Formation energy and minimum direct gap of crystals of space group Pm

For 17 crystals of space group Pm, the table gives the formation energy and minimum direct gap. These values come from calculations with PBEsol, carried out in Quantum ESPRESSO. The mean atomic mass in the table is taken from the formula rather than from the calculations.

| crystal | mean atomic mass (u) | formation energy (eV/atom) | minimum direct gap (eV) |
|---|---|---|---|
| Al4Ga4SbP7 | 45.34 | -0.4234 | 0.46 |
| Y3Al3Ga2N8 | 37.45 | -1.1854 | 1.91 |
| Al5GaN6 | 24.06 | -1.3291 | 3.13 |
| YSc2Ga3N6 | 39.34 | -1.0335 | 1.17 |
| Al4Ga4SbAs7 | 64.56 | -0.3347 | 0.35 |
| MgZnCd2O4 | 47.31 | -1.5254 | 0.49 |
| Sc4GaInN6 | 37.37 | -1.3598 | 1.04 |
| K2La2SiC3O12 | 30.61 | -2.2687 | 3.38 |
| MgSc2Ga2CdO8 | 35.29 | -2.5017 | 2.55 |
| Al3BAs2P2 | 37.94 | -0.2920 | 0.48 |
| HfTi2Pb3O9 | 69.32 | -2.4547 | 2.23 |
| AlGa2As2P | 57.87 | -0.3862 | 1.11 |
| Sc2GaBN4 | 28.31 | -1.1656 | 1.81 |
| Li5In3O4 | 36.93 | -1.2507 | 0.60 |
| ScAl6GaN8 | 24.29 | -1.3823 | 3.61 |
| ZnAl6SiN8 | 22.96 | -1.3166 | 2.76 |
| ZrMoO5 | 38.17 | -2.5339 | 1.13 |

The largest minimum direct gap in the table belongs to ScAl6GaN8, at 3.61 eV, and the smallest to Al4Ga4SbAs7, at 0.35 eV. If we compare the minimum direct gap with the mean atomic mass, the one generally rises as the other falls, though not in every case. HfTi2Pb3O9 does not fit this tendency: its minimum direct gap is larger than that of Al3BAs2P2 (2.23 eV against 0.48 eV), yet its mean atomic mass is higher (69.32 u against 37.94 u). YSc2Ga3N6 and Li5In3O4 also fail to follow the pattern. The values 1.17 eV and 0.60 eV give YSc2Ga3N6 the larger minimum direct gap, but YSc2Ga3N6 reaches a mean atomic mass of 39.34 u, which is higher than the 36.93 u of Li5In3O4. The mean minimum direct gap is 0.65 eV for the 3 crystals that contain arsenic and 1.88 eV for all the others.

A calculation of this kind does not establish that each crystal can be made, and some of these are known only on paper.